### Table of formation energy and volume per atom for crystals of space group Fm-3m

The values below are formation energy and volume per atom of 16 crystals of space group Fm-3m, computed with SevenNet-l3i5 as implemented in SevenNet 0.13.0. The mean atomic mass is not a calculated result but follows from the formula.

```
crystal,formation energy (eV/atom),volume per atom (Å³),mean atomic mass (u)
SrTi2PbO6,-2.716,12.38,49
K2NbSbO6,-2.001,13.11,39
LaNbPb2O6,-2.072,16.45,74
ZrHfZn2O6,-1.940,13.86,50
AlAg3,-0.036,17.26,88
Sr2ScReO6,-2.653,13.29,50
LiRePb2O6,-1.459,12.94,70
Sr2CoH6,-0.507,11.58,27
Mg2NbAlO6,-2.333,11.19,26
Sr2TiPbO6,-2.370,13.94,53
Cs2AgSbBr6,-1.179,36.68,97
InRePb2O6,-1.250,13.97,81
TiSnPb2O6,-1.826,13.31,68
ZrSnPb2O6,-1.891,14.47,72
ZrHfPb2O6,-2.464,14.63,78
K2NbBiO6,-1.754,14.26,48
```

The mean atomic mass generally follows the volume per atom: a larger volume per atom mostly comes with a higher mean atomic mass. Compare K2NbBiO6 and LiRePb2O6: the volume per atom is 14.26 Å³ for K2NbBiO6 and 12.94 Å³ for LiRePb2O6, yet the mean atomic mass of K2NbBiO6, 48 u, is lower than that of LiRePb2O6, 70 u.